**Point defects in crystals that contain aluminium and their calculated maximum shift of a host atom, defect formation energy and density of states near the Fermi level**

Here are 14 point defects in crystals that contain aluminium with their maximum shift of a host atom, defect formation energy and density of states near the Fermi level. Every value comes from an r2SCAN calculation in the unnamed plane-wave code.

```json
[
  {"crystal": "LiAlSi", "crystal structure": "P4/nmm", "defect": "Si-on-Al antisite, cell of 24 atoms", "max. shift of a host atom (Å)": 0.09, "defect formation energy (eV)": 0.84, "DOS within 0.4 eV of the Fermi level (states/eV per atom)": 0.14},
  {"crystal": "Zr2Al4C5", "crystal structure": "R-3m", "defect": "Al-on-Zr antisite, cell of 44 atoms", "max. shift of a host atom (Å)": 0.07, "defect formation energy (eV)": 3.68, "DOS within 0.4 eV of the Fermi level (states/eV per atom)": 0.14},
  {"crystal": "Sr4AlMoO8", "crystal structure": "Cmmm", "defect": "O vacancy (next to 1 Al), cell of 27 atoms", "max. shift of a host atom (Å)": 0.30, "defect formation energy (eV)": 4.98, "DOS within 0.4 eV of the Fermi level (states/eV per atom)": 0.16},
  {"crystal": "AlAs", "crystal structure": "rock salt", "defect": "As vacancy, cell of 53 atoms", "max. shift of a host atom (Å)": 0.24, "defect formation energy (eV)": 0.33, "DOS within 0.4 eV of the Fermi level (states/eV per atom)": 0.26},
  {"crystal": "CaAl8Au4Si", "crystal structure": "P4mm", "defect": "Au vacancy (site 1 of 4), cell of 27 atoms", "max. shift of a host atom (Å)": 0.14, "defect formation energy (eV)": 3.01, "DOS within 0.4 eV of the Fermi level (states/eV per atom)": 0.29},
  {"crystal": "Al2CuAg", "crystal structure": "P2/m", "defect": "Cu vacancy, cell of 31 atoms", "max. shift of a host atom (Å)": 0.11, "defect formation energy (eV)": 0.68, "DOS within 0.4 eV of the Fermi level (states/eV per atom)": 0.32},
  {"crystal": "Al3Cu", "crystal structure": "C2/m", "defect": "Cu-on-Al antisite (next to 9 Al and 3 Cu), cell of 48 atoms", "max. shift of a host atom (Å)": 0.14, "defect formation energy (eV)": -0.28, "DOS within 0.4 eV of the Fermi level (states/eV per atom)": 0.33},
  {"crystal": "Al5Co4Pt", "crystal structure": "P4/mmm", "defect": "Co-on-Al antisite (site 3 of 3), cell of 40 atoms", "max. shift of a host atom (Å)": 0.06, "defect formation energy (eV)": 1.34, "DOS within 0.4 eV of the Fermi level (states/eV per atom)": 0.36},
  {"crystal": "TiAl5Co", "crystal structure": "P4/mmm", "defect": "Ti vacancy, cell of 27 atoms", "max. shift of a host atom (Å)": 0.04, "defect formation energy (eV)": 1.68, "DOS within 0.4 eV of the Fermi level (states/eV per atom)": 0.36},
  {"crystal": "Ti3Al8W", "crystal structure": "Amm2", "defect": "W-on-Ti antisite (site 1 of 3), cell of 36 atoms", "max. shift of a host atom (Å)": 0.02, "defect formation energy (eV)": 1.45, "DOS within 0.4 eV of the Fermi level (states/eV per atom)": 0.48},
  {"crystal": "La2Al2I", "crystal structure": "P6_3/mmc", "defect": "I vacancy, cell of 39 atoms", "max. shift of a host atom (Å)": 0.10, "defect formation energy (eV)": 4.24, "DOS within 0.4 eV of the Fermi level (states/eV per atom)": 0.49},
  {"crystal": "V2AlC", "crystal structure": "P6_3/mmc", "defect": "Al-on-V antisite, cell of 32 atoms", "max. shift of a host atom (Å)": 0.04, "defect formation energy (eV)": 1.51, "DOS within 0.4 eV of the Fermi level (states/eV per atom)": 0.50},
  {"crystal": "Al2WMo5", "crystal structure": "P-4m2", "defect": "Mo-on-Al antisite, cell of 32 atoms", "max. shift of a host atom (Å)": 0.02, "defect formation energy (eV)": 1.91, "DOS within 0.4 eV of the Fermi level (states/eV per atom)": 0.50},
  {"crystal": "YAlRu3Si", "crystal structure": "P-6m2", "defect": "Ru-on-Al antisite, cell of 36 atoms", "max. shift of a host atom (Å)": 0.05, "defect formation energy (eV)": 2.21, "DOS within 0.4 eV of the Fermi level (states/eV per atom)": 0.89}
]
```

Looking at defect formation energy, the range runs from -0.28 eV for the Cu-on-Al antisite in Al3Cu up to 4.98 eV for the O vacancy in Sr4AlMoO8. Knowing the defect formation energy here tells you little about the density of states near the Fermi level.